**Computed formation energies for crystals of space group P2_1/m**

This table collects calculated formation energies for 14 crystals of space group P2_1/m, obtained with SevenNet-l3i5 in SevenNet. The mean atomic mass is given by the composition and needs no calculation.

```
crystal  mean atomic mass (u)  formation energy (eV/atom)
ZrHfSe4                    98                      -1.264
FeCoB2                     34                      -0.397
ZrHfS4                     66                      -1.504
PdPtSi2                    89                      -0.614
MnCoB2                     34                      -0.427
ZrHfO4                     56                      -3.402
PdIrSi2                    89                      -0.630
Zr2SiGe                    71                      -0.880
WMoSi4                     65                      -0.439
ZrTiSe4                    76                      -1.130
NaLi2F3                    16                      -2.866
NiPdSi2                    55                      -0.502
ZrTiO4                     34                      -3.127
Ni3Pd                      71                       0.023
```

In this set, the mean atomic mass does not follow the formation energy in any clear way.